# Calculated values for crystals of space group R3m: elastic constant C33, bulk modulus and elastic constant C11

Collected below are the elastic constant C33, bulk modulus and elastic constant C11 of 12 crystals of space group R3m, obtained from PET-MAD-S 1.6 calculations carried out with UPET.

```
crystal     C33 (GPa)  bulk modulus (GPa)  C11 (GPa)
Hg5Se4S          73.7                  47      69.17
Mg2Pb2As3P       77.3                  45      78.01
Ga4CdSb4Se       95.2                  48      86.19
Ga5Sb4As        109.2                  52      98.89
ZnAlAsS         136.6                  68     124.01
AlGa4As5        133.9                  64     125.82
Si9C            228.5                  99     172.87
Y4GaN5          216.5                 119     173.99
HfTaSiC         262.9                 179     274.11
Zr2Hf2C3N       406.3                 219     428.00
HfVCN           435.8                 253     465.12
Si3GeSn2N8      547.6                 237     469.63
```

The table shows a general tendency for the elastic constant C11 to rise with the bulk modulus, even if individual crystals depart from it. The tendency is not without exceptions. Thus Hg5Se4S has a higher bulk modulus than Mg2Pb2As3P (47 GPa against 45 GPa), yet its elastic constant C11 is lower: 69.17 GPa compared with 78.01 GPa. The bulk modulus ranges from 45 GPa for Mg2Pb2As3P to 253 GPa for HfVCN. Averaged over the 4 crystals that contain nitrogen, the bulk modulus is 207 GPa, whereas the others average 75 GPa.